Minimum direct gap, ionisation energy and electron affinity for films that contain oxygen

The data cover 13 films that contain oxygen. Their minimum direct gap, ionisation energy and electron affinity were computed in SIESTA 5.4.2 at the PBEsol+D3(BJ) level. A prior relaxation with PBE provided the structures for these calculations.

```
crystal           crystal structure    film  minimum direct gap (eV)  ionisation energy (eV)  electron affinity (eV)
Al2O3(0001)                    R-3c   8.8 Å                     4.84                   6.659                     1.8
MgBe3O4(010)                     Cm   4.3 Å                     3.87                   5.849                     2.1
LiAlO2(11-20)                  R-3m   7.1 Å                     3.29                   5.735                     2.4
Mg2ZnO3(010)                   Immm   4.3 Å                     2.50                   4.976                     2.5
MgPbO2(100)                  P4/nmm   6.4 Å                     2.16                   5.409                     3.3
LaSO(110)                      Cmce  10.9 Å                     1.94                   3.481                     1.7
SiGeO4(010)                    Cmmm  12.4 Å                     1.94                   7.853                     5.9
SnSiO4(100)                 P-42_1m   6.8 Å                     1.79                   7.576                     5.8
GaInO3(100)                    C2/m  19.4 Å                     1.43                   6.618                     5.2
MgZn2CdO4(11-20)               P3m1   8.4 Å                     1.35                   5.765                     4.4
AlInHgO4(11-20)                 R3m   6.7 Å                     1.04                   5.984                     4.9
Zn3GeO4(11-20)                  R3m   6.8 Å                     0.94                   5.264                     4.4
GeSnO4(100)                  Pmn2_1   7.7 Å                     0.19                   6.493                     6.3
```

Al2O3(0001) has the largest minimum direct gap, with 4.84 eV. GeSnO4(100) has the smallest, with 0.19 eV. The minimum direct gap and the electron affinity tend to move in opposite directions. Where the minimum direct gap is larger, the electron affinity is mostly smaller. Against the trend, the electron affinity of SiGeO4(010) is larger than that of Zn3GeO4(11-20), at 5.9 eV against 4.4 eV. This holds although the minimum direct gap of SiGeO4(010) is larger, at 1.94 eV against 0.94 eV. Another exception is the pair of LiAlO2(11-20) and LaSO(110). LiAlO2(11-20) has the larger minimum direct gap, with 3.29 eV against 1.94 eV. Yet the electron affinity of LiAlO2(11-20) is larger, with 2.4 eV against 1.7 eV. A mean minimum direct gap of 1.02 eV holds for the 3 crystals that contain germanium. The remaining crystals give a mean of 2.42 eV.